Below are the electron affinity, band gap and ionisation energy of 12 films that contain oxygen. Each value comes from a PBE calculation carried out in SIESTA.

| crystal | crystal structure | film | electron affinity (eV) | band gap (eV) | ionisation energy (eV) |
|---|---|---|---|---|---|
| Al2O3(0001) | R-3c | 6.6 Å | 1.9 | 5.0 | 6.923 |
| HfTiO4(100) | Pmn2_1 | 3.9 Å | 3.2 | 4.2 | 7.417 |
| NaNbO3(10-11) | R-3 | 17.9 Å | 2.4 | 3.8 | 6.211 |
| LaAlO3(11-20) | R-3c | 10.8 Å | 2.3 | 3.8 | 6.100 |
| LaLu2AlO6(11-20) | – | 8 Å, Al at the surface | 2.8 | 3.8 | 6.546 |
| SiO2(001) | P4_12_12 | 7.1 Å | 4.5 | 3.6 | 8.159 |
| TiO2(010) | Pbca | 4.6 Å | 4.6 | 3.4 | 7.916 |
| LaLuO3(11-20) | P3m1 | 3.8 Å | 1.0 | 3.3 | 4.273 |
| HfO2(100) | P4_2/nmc | 5.3 Å | 2.0 | 2.7 | 4.710 |
| TiZnO3(11-20) | R3c | 10.3 Å | 4.6 | 2.2 | 6.784 |
| MgZnO2(11-20) | R3m | 4.9 Å | 3.1 | 2.1 | 5.294 |
| Na2HgO2(100) | I4/mmm | 3.5 Å | 0.8 | 1.8 | 2.593 |

A mean electron affinity of 4.1 eV belongs to the 3 crystals that contain titanium, and one of 2.3 eV to all the others. On the whole, the ionisation energy is higher where the electron affinity is larger, although the rule is not strict. One exception is MgZnO2(11-20), which has a larger electron affinity than Al2O3(0001) (3.1 eV against 1.9 eV) but a lower ionisation energy (5.294 eV against 6.923 eV).